Point defects in crystals that contain tantalum: density of states near the Fermi level, distance to the site's neighbours and change in volume per atom

For 6 point defects in crystals that contain tantalum, the density of states near the Fermi level, distance to the site's neighbours and change in volume per atom were calculated with r2SCAN. The calculations were run in GPAW, and the results are collected in the table below.

```
crystal    crystal structure                      defect  DOS within 0.4 eV of the Fermi level (states/eV per atom)  mean distance to neighbours (Å)  change in volume (%)
TaB2                  P6/mmm  Pb-doped, cell of 24 atoms                                                       0.35                             2.58                   5.8
Ti2TaSiC2               P3m1                      25% Ga                                                       0.33                             2.80                   0.9
TiTa2NbC4               Cmmm                       25% B                                                       0.30                             2.25                   2.3
Ta3Al5                P4/mmm                      10% Si                                                       0.42                             2.83                  -0.9
TaMoN2                 P-3m1                       25% C                                                       0.31                             2.20                   1.6
Ta2VC3                I4/mmm                      10% Sc                                                       0.37                             2.24                   0.5
```

A higher density of states near the Fermi level usually goes together with a smaller change in volume per atom in this table. The tendency does not hold for Pb-doped TaB2 and TaMoN2 with 25% C. Of the two, Pb-doped TaB2 has the higher density of states near the Fermi level, at 0.35 states/eV per atom compared with 0.31 states/eV per atom. Its change in volume per atom, however, is larger: 5.8 % compared with 1.6 %.